**Formation energy and mean nearest-neighbour distance of crystals that contain lead**

This table holds calculated formation energy and mean nearest-neighbour distance for 11 crystals that contain lead. The method was PBE, run in VASP. Unlike the other values, the mean atomic mass is simply worked out from the formula.

| crystal | formation energy (eV/atom) | mean nearest-neighbour distance (Å) | mean atomic mass (u) |
|---|---|---|---|
| Pb5As (R32) | 0.076 | 3.437 | 185.2 |
| RuPbSO2 (P4/mmm) | -0.575 | 2.243 | 74.5 |
| PbCO4 (I4_1md) | -0.889 | 1.610 | 47.2 |
| CeSc2PbO6 (R32) | -2.904 | 2.144 | 53.3 |
| Cu2PbO2 (C2/c) | -0.710 | 1.955 | 73.3 |
| BaSn2PbO6 (P4_2/mcm) | -1.768 | 2.222 | 67.8 |
| Zn2PbAs (Pm) | 0.113 | 2.785 | 103.2 |
| CrPbO2 (P4/mmm) | -1.201 | 2.161 | 72.8 |
| Si2Ge3Pb (Pmn2_1) | 0.157 | 2.458 | 80.2 |
| HgPb3Te2S2 (P4/mmm) | -0.294 | 3.032 | 142.7 |
| SrTa2PbO6 (P4/mmm) | -2.470 | 2.198 | 75.3 |

- Here mean nearest-neighbour distance and mean atomic mass mostly rise together. A larger mean nearest-neighbour distance usually comes with a higher mean atomic mass.
- BaSn2PbO6 and Cu2PbO2 break the pattern. With 2.222 Å against 1.955 Å, BaSn2PbO6 has the larger mean nearest-neighbour distance. Its mean atomic mass of 67.8 u is lower than the 73.3 u of Cu2PbO2.
- Of all the crystals here, Pb5As has the largest mean nearest-neighbour distance: 3.437 Å. At the other end sits PbCO4, with 1.610 Å.